Density and mean nearest-neighbour distance of crystals of space group Pmmn from calculation

The density and mean nearest-neighbour distance in this table belong to 14 crystals of space group Pmmn and result from calculations with PBEsol in VASP. Note the difference in origin: the calculations give the other values, while the formula gives the mean atomic mass.

```
crystal,mean atomic mass (u),density (g/cm³),mean nearest-neighbour distance (Å)
AlCu3,54.4,7.54,2.558
Cu3Sb,78.1,9.02,2.593
Ag2AuSn,132.9,12.08,2.900
CuAu,130.3,15.09,2.609
Nb2Se5,83.0,4.73,2.392
ZnCdO2,52.4,7.63,2.156
YInN2,57.9,7.18,2.345
ZrTiGe2,71.1,6.86,2.645
ScTaZnAs,91.6,8.36,2.591
NaBiS2,74.0,5.27,2.768
Ni3Sn,73.7,9.85,2.523
AgAu,152.4,15.08,2.859
Al2RuN3,32.8,6.21,2.009
Au3Pb,199.5,16.20,2.850
```

Sort the table by mean nearest-neighbour distance, and the mean atomic mass mostly increases along with it. ZrTiGe2 and Nb2Se5 go against the tendency. The mean nearest-neighbour distance of ZrTiGe2 is larger (2.645 Å, compared with 2.392 Å), and still its mean atomic mass is lower: 71.1 u compared with 83.0 u. The mean nearest-neighbour distance is largest for Ag2AuSn, at 2.900 Å, and smallest for Al2RuN3, at 2.009 Å.